**Crystals that contain sulfur and their calculated bulk modulus and effective hole mass**

The table lists the bulk modulus and effective hole mass of 10 crystals that contain sulfur, as calculated with PBE+D4 in CP2K.

\begin{tabular}{lrrr}
\hline
crystal & structure & bulk modulus (GPa) & hole mass (mₑ) \\
\hline
GaInS2 & P-6m2 & 37 & 0.295 \\
ZnHgS2 & P-4m2 & 66 & 0.173 \\
Al4TeSe2S & P3m1 & 33 & 0.309 \\
Zn3HgSe2S2 & P3m1 & 63 & 0.245 \\
Cd2SeS & P-4m2 & 53 & 0.209 \\
La2Se2S & P-6m2 & 51 & 0.365 \\
Li2S & antifluorite & 44 & 0.716 \\
Al2SeS & P-6m2 & 35 & 0.490 \\
Cd4SeS3 & P-43m & 55 & 0.241 \\
CdS & zinc blende & 58 & 0.279 \\
\hline
\end{tabular}

As a general tendency, the bulk modulus is lower where the effective hole mass is larger. The tendency does not hold for every pair. For Li2S, the effective hole mass is larger than for Al4TeSe2S (0.716 mₑ and 0.309 mₑ), but the bulk modulus is higher (44 GPa and 33 GPa). Of all crystals listed, Li2S has the largest effective hole mass (0.716 mₑ), while ZnHgS2 has the smallest (0.173 mₑ).